### Data on films with (110) faces: density of states near the Fermi level and work function

This table collects calculated density of states near the Fermi level and work function for 10 films with (110) faces, obtained with PBE as implemented in VASP. All calculations use structures relaxed beforehand with PBEsol.

| crystal | crystal structure | film | DOS within 0.2 eV of the Fermi level (states/eV per atom) | work function (eV) |
|---|---|---|---|---|
| Fe3Ni2(110) | – | 8 Å, Fe at the surface | 1.078 | 4.4 |
| ZnCu2Hg(110) | Pmmm | 6.4 Å | 0.268 | 4.6 |
| Ti2AlMo(110) | Heusler | 8.9 Å | 1.030 | 4.4 |
| LiZn(110) | CsCl type | 4.3 Å | 0.564 | 3.0 |
| MoC(110) | zinc blende | 4.9 Å | 0.378 | 4.7 |
| Sn(110) | I4_1/amd | 10.3 Å | 0.622 | 4.2 |
| Fe3Co5Pd2(110) | – | 10 Å, Pd at the surface | 0.855 | 5.0 |
| TaAlRu2(110) | P4/mmm | 8.7 Å | 0.577 | 4.6 |
| MoB4(110) | Immm | 5.1 Å | 0.395 | 4.9 |
| TiMoN(110) | I4_1md | 7.4 Å | 0.836 | 3.5 |

No clear connection between work function and density of states near the Fermi level appears in these data.